The table below lists the band gap and formation energy of 9 crystals of space group Cm that contain oxygen, as calculated with PBEsol in GPAW. Unlike the other columns, the mean atomic mass was not calculated but derived from the formula.

```json
[
  {"crystal": "LuYO3", "mean atomic mass (u)": 62.4, "band gap (eV)": 3.8, "formation energy (eV/atom)": -3.5734},
  {"crystal": "SrHfTaNbO8", "mean atomic mass (u)": 55.7, "band gap (eV)": 3.1, "formation energy (eV/atom)": -3.0105},
  {"crystal": "TaAl2SbO8", "mean atomic mass (u)": 40.4, "band gap (eV)": 3.0, "formation energy (eV/atom)": -2.5027},
  {"crystal": "MgSnO3", "mean atomic mass (u)": 38.2, "band gap (eV)": 1.7, "formation energy (eV/atom)": -2.0574},
  {"crystal": "HfIn2WO7", "mean atomic mass (u)": 64.0, "band gap (eV)": 0.0, "formation energy (eV/atom)": -2.0406},
  {"crystal": "Ti2FeSeO3", "mean atomic mass (u)": 39.8, "band gap (eV)": 0.0, "formation energy (eV/atom)": -1.9542},
  {"crystal": "MgZnCd4O6", "mean atomic mass (u)": 52.9, "band gap (eV)": 0.3, "formation energy (eV/atom)": -1.3602},
  {"crystal": "Zn4CdO5", "mean atomic mass (u)": 45.4, "band gap (eV)": 0.3, "formation energy (eV/atom)": -1.3545},
  {"crystal": "HfGe5N4O6", "mean atomic mass (u)": 43.4, "band gap (eV)": 1.5, "formation energy (eV/atom)": -1.1582}
]
```

In general, the larger the band gap, the lower the formation energy, with some exceptions. One departure from the trend concerns HfGe5N4O6 and HfIn2WO7. With a band gap of 1.5 eV, HfGe5N4O6 lies above HfIn2WO7 at 0.0 eV, but its formation energy, -1.1582 eV/atom, is higher than that of HfIn2WO7, -2.0406 eV/atom. A similar departure is observed when Zn4CdO5 is compared with Ti2FeSeO3. The band gap is larger for Zn4CdO5 (0.3 eV) than for Ti2FeSeO3 (0.0 eV), whereas the formation energy of Zn4CdO5 (-1.3545 eV/atom) is higher than that of Ti2FeSeO3 (-1.9542 eV/atom).

Band gaps calculated with PBEsol are usually smaller than measured ones.